The density and mean nearest-neighbour distance of the 18 crystals of space group R-3m in the following table are calculated values, obtained with PBEsol as implemented in Quantum ESPRESSO. The column of mean atomic masses is taken from the formulas and does not come from the calculations.

| crystal | density (g/cm³) | mean nearest-neighbour distance (Å) | mean atomic mass (u) |
|---|---|---|---|
| GaAl3N4 | 5.001 | 2.04 | 25.8 |
| ZrTi2B6 | 5.160 | 1.98 | 28.0 |
| Y2MgB6 | 4.420 | 2.07 | 29.7 |
| BaMn4O8 | 4.661 | 1.97 | 37.3 |
| Nb3V2N5 | 7.719 | 2.11 | 45.1 |
| Zr2TiMo2N5 | 7.822 | 2.17 | 49.2 |
| TiMo4N5 | 8.590 | 2.12 | 50.2 |
| TiCu | 6.706 | 2.66 | 55.7 |
| Zr2Hf3O10 | 9.061 | 2.18 | 58.5 |
| Al4NiRhRu2 | 7.667 | 2.52 | 59.0 |
| LiCd | 5.306 | 2.96 | 59.7 |
| ZrHfC2 | 9.766 | 2.31 | 73.4 |
| KBiS2 | 4.875 | 2.92 | 78.0 |
| Y4GaSb | 5.290 | 2.96 | 91.2 |
| Ba2N | 4.758 | 2.72 | 96.2 |
| Ba2SeS | 4.775 | 3.21 | 96.4 |
| Ta5Al2C3 | 12.271 | 2.31 | 99.5 |
| Rh2W2C | 15.160 | 2.34 | 117.1 |

Among the entries, Ba2SeS has the largest mean nearest-neighbour distance at 3.21 Å, while BaMn4O8 has the smallest, at 1.97 Å. The mean atomic mass and the mean nearest-neighbour distance tend to rise together: where the mean atomic mass is higher, the mean nearest-neighbour distance is mostly larger too. This is not without exceptions. Ta5Al2C3, whose mean atomic mass of 99.5 u is higher than that of LiCd (59.7 u), has a mean nearest-neighbour distance of 2.31 Å, which is smaller than the 2.96 Å of LiCd.